We calculated the transverse speed of sound, density and volume per atom of 8 crystals of space group Pm-3m with LDA, running the calculations in Quantum ESPRESSO 7.5. The table gathers the results. The mean atomic mass is listed for convenience. It is taken from the formula, not from the calculations.

\begin{tabular}{lrrrr}
\hline
crystal & transverse speed of sound (km/s) & density (g/cm³) & volume per atom (Å³) & mean atomic mass (u) \\
\hline
LaB6 & 5.36 & 4.9 & 9.867 & 29.11 \\
Ti3CdC & 4.26 & 6.2 & 14.283 & 53.60 \\
Hf4CN3 & 3.71 & 14.1 & 11.338 & 96.00 \\
Ba3MgO4 & 2.84 & 5.6 & 18.459 & 62.54 \\
SrPb3S4 & 2.20 & 6.9 & 25.071 & 104.68 \\
BaCd3F8 & 2.04 & 6.2 & 13.906 & 52.21 \\
ScPb3S4 & 2.04 & 7.1 & 23.089 & 99.35 \\
YPb3S4 & 1.77 & 7.3 & 23.863 & 104.84 \\
\hline
\end{tabular}

As a rough rule, crystals with a higher transverse speed of sound tend to have a smaller volume per atom. Not every pair follows this rule. Ba3MgO4 has a higher transverse speed of sound than BaCd3F8 (2.84 km/s against 2.04 km/s), yet its volume per atom is larger: 18.459 Å³ against 13.906 Å³. Averaged over the 3 crystals that contain lead, the transverse speed of sound is 2.00 km/s, compared with 3.64 km/s for the remaining crystals.

As a rule, volumes from LDA come out slightly smaller than measured values, so the densities come out slightly too high.